This table gives 16 films that contain tin and their surface energy and net spin moment per atom. All values come from PBEsol calculations run in Quantum ESPRESSO 7.5.

<table>
<tr><th>crystal</th><th>crystal structure</th><th>film</th><th>surface energy (J/m²)</th><th>net moment per atom (μB)</th></tr>
<tr><td>Mn2FeSn(100)</td><td>Ama2</td><td>6.3 Å</td><td>1.816</td><td>2.145</td></tr>
<tr><td>Fe3Sn(0001)</td><td>P6_3/mmc</td><td>4.3 Å</td><td>1.616</td><td>1.859</td></tr>
<tr><td>Mn3Sn(0001)</td><td>P6_3/mmc</td><td>8.5 Å</td><td>1.873</td><td>1.648</td></tr>
<tr><td>CaMnSn(100)</td><td>P4/nmm</td><td>6.7 Å</td><td>0.961</td><td>1.190</td></tr>
<tr><td>MnNi2Sn(110)</td><td>Heusler</td><td>6.3 Å</td><td>1.508</td><td>1.111</td></tr>
<tr><td>CrSn2(0001)</td><td>P6_422</td><td>7.4 Å</td><td>0.572</td><td>1.095</td></tr>
<tr><td>MnCoSn2(110)</td><td>Heusler</td><td>8.9 Å</td><td>0.396</td><td>1.033</td></tr>
<tr><td>MnCu2Sn(100)</td><td>Ama2</td><td>8.5 Å</td><td>1.155</td><td>0.849</td></tr>
<tr><td>ZnCo2Sn(110)</td><td>P4/mmm</td><td>4.3 Å</td><td>1.231</td><td>0.651</td></tr>
<tr><td>MnAl2ReSn2(001)</td><td>P-4m2</td><td>18.3 Å</td><td>1.048</td><td>0.471</td></tr>
<tr><td>CoAg2Sn(110)</td><td>F-43m</td><td>6.7 Å</td><td>0.991</td><td>0.286</td></tr>
<tr><td>CoAg2Sn2(11-20)</td><td>P-6m2</td><td>4.4 Å</td><td>1.009</td><td>0.205</td></tr>
<tr><td>VSnO4(100)</td><td>Cmmm</td><td>13.0 Å</td><td>0.937</td><td>0.167</td></tr>
<tr><td>TiCo2Sn(110)</td><td>Heusler</td><td>8.5 Å</td><td>1.800</td><td>0.156</td></tr>
<tr><td>CoCuSn2(11-20)</td><td>P-3m1</td><td>4.0 Å</td><td>1.261</td><td>0.154</td></tr>
<tr><td>VRh2Sn(100)</td><td>I4/mmm</td><td>4.0 Å</td><td>1.914</td><td>0.000</td></tr>
</table>

Among these crystals, the net spin moment per atom is largest for Mn2FeSn(100) and smallest for VRh2Sn(100). The values are 2.145 μB and 0.000 μB. No clear link between the net spin moment per atom and the surface energy appears in these data. The 7 crystals that contain manganese have a mean net spin moment per atom of 1.207 μB. The others have a mean of 0.508 μB. The net spin moment per atom is almost equal for MnNi2Sn(110) (1.111 μB) and CrSn2(0001) (1.095 μB). The surface energy is not: 1.508 J/m² against 0.572 J/m².